I ran PBE calculations in VASP for 7 crystals of space group Cm, and the table gives their Fermi velocity, volume per atom and degree of spin polarisation near the Fermi level.

```
crystal	mean Fermi velocity (×10⁵ m/s)	volume per atom (Å³)	degree of spin polarisation (%)
MnCoPd2	3.2	14.09	60.5
FeCoPd2	3.1	13.62	67.4
CoPd2Pt	2.9	14.47	55.0
Co2RhRu	2.7	12.43	0.1
Fe2CoNi	2.6	11.34	62.6
CoNiPd2	2.5	13.28	77.2
Co2CuRu	2.4	12.01	29.4
```

At the top of the degree of spin polarisation near the Fermi level range is CoNiPd2 with 77.2 %, and at the bottom is Co2RhRu with 0.1 %. Knowing the volume per atom of a crystal in this set says little about its degree of spin polarisation near the Fermi level. The 4 crystals that contain palladium have a mean degree of spin polarisation near the Fermi level of 65.0 %, the others a mean of 30.7 %.